## Calculated maximum zone-centre phonon frequency without LO shift, minimum optical phonon frequency, volume per atom and formation energy of crystals of space group R3m

The table holds maximum zone-centre phonon frequency without LO shift, minimum optical phonon frequency, volume per atom and formation energy for 11 crystals of space group R3m. The values come from PBEsol calculations run in VASP 6.6.1.

```
crystal      max. phonon at Γ, no LO shift (cm⁻¹)  min. optical phonon at Γ (cm⁻¹)  volume per atom (Å³)  formation energy (eV/atom)
Sn2AsP                                      363.0                             38.4                 31.36                        0.06
AlIn4As5                                    349.8                             31.4                 27.13                       −0.23
Al3In2As5                                   370.1                             34.3                 24.94                       −0.32
Al3In2AsP4                                  454.3                             43.4                 22.83                       −0.38
AlGa4As2P3                                  438.7                             46.6                 21.16                       −0.39
Sn2Pb3Se3S2                                 217.9                             26.4                 26.42                       −0.50
Al4GaP5                                     469.8                             65.2                 20.40                       −0.54
BaAsH                                      1867.4                            101.5                 24.98                       −0.75
MgZn3Se4                                    317.2                             40.3                 23.33                       −0.79
HfTiN2                                      556.1                            139.4                 13.08                       −1.58
LuGaO3                                      675.5                             60.5                 12.67                       −2.38
```

Where the volume per atom is larger, the formation energy is mostly higher too. An exception: BaAsH, with volume per atom 24.98 Å³, has a formation energy of −0.75 eV/atom, while Al3In2AsP4, with volume per atom 22.83 Å³, has −0.38 eV/atom. So BaAsH has the larger volume per atom, but its formation energy is lower. The 6 crystals that contain arsenic have a mean volume per atom of 25.40 Å³, the others one of 19.18 Å³.